The table lists longitudinal speed of sound, bulk modulus, mean nearest-neighbour distance and transverse speed of sound for 10 crystals that contain copper. All values were calculated with MACE-MPA-0 in MACE 0.3.16.

```
crystal             longitudinal speed of sound (km/s)  bulk modulus (GPa)  mean nearest-neighbour distance (Å)  transverse speed of sound (km/s)
Cu2AuPdSn2 (I4mm)                                  3.4                89.2                                 2.69                             1.530
CaZn4Cu (Cmmm)                                     4.3                61.4                                 2.67                             2.407
Ca3Cu8 (Im-3m)                                     4.3                61.8                                 2.63                             2.373
Al3Cu3AgPt5 (P2/m)                                 4.6               182.0                                 2.64                             2.303
Al4CuAu (Cccm)                                     4.9               109.7                                 2.62                             2.217
Al6Cu5Ir (Pmmm)                                    5.1               137.5                                 2.58                             2.238
Co3Cu2Pd (P3m1)                                    5.4               162.9                                 2.52                             2.904
Co3Cu2Ru (Pmmm)                                    5.6               195.9                                 2.46                             2.856
Co3Cu (Cmmm)                                       6.0               196.7                                 2.49                             3.192
FeCo2Ni4Cu (Pmm2)                                  6.0               191.9                                 2.49                             3.275
```

The longitudinal speed of sound and the bulk modulus tend to rise together. Crystals with a higher longitudinal speed of sound mostly have a higher bulk modulus. Al6Cu5Ir goes against this trend. Its longitudinal speed of sound is higher than that of Al3Cu3AgPt5, 5.1 km/s against 4.6 km/s. Yet its bulk modulus is lower, 137.5 GPa against 182.0 GPa. For bulk modulus, Co3Cu leads with 196.7 GPa. CaZn4Cu comes last with 61.4 GPa. Of the crystals listed, 4 contain cobalt. On average, their bulk modulus is 186.8 GPa. For the others it is 106.9 GPa.